## Table: band gaps for crystals that contain sulfur

The table below lists the band gaps of 10 crystals that contain sulfur, calculated with rev-vdW-DF2 in CP2K. The crystal structures were relaxed beforehand, with PBEsol. Unlike the other columns, the mean atomic mass needs no calculation. The formula gives it.

```
crystal     structure  band gap (eV)  mean atomic mass (u)
Ag8S             Immm          0.000                    99
Cd3TeSeS         P3m1          0.000                    96
CaMo6S8           R-3          0.000                    58
Au8S             Immm          0.000                   179
Zn3TeSeS         P3m1          0.205                    72
Zn3Hg2S5          R3m          0.308                    76
ZnCdSeS           R3m          0.642                    72
Zn2Pb2SeS3       P3m1          0.713                    90
ZnCd2SeS2       I-4m2          0.944                    72
Cd2Pb2SeS3       P3m1          1.193                   102
```

Look at the mean atomic mass and band gap columns side by side. No clear trend appears in this set. The mean band gap is 0.616 eV for the 6 crystals that contain selenium. It is 0.077 eV for the others in the table.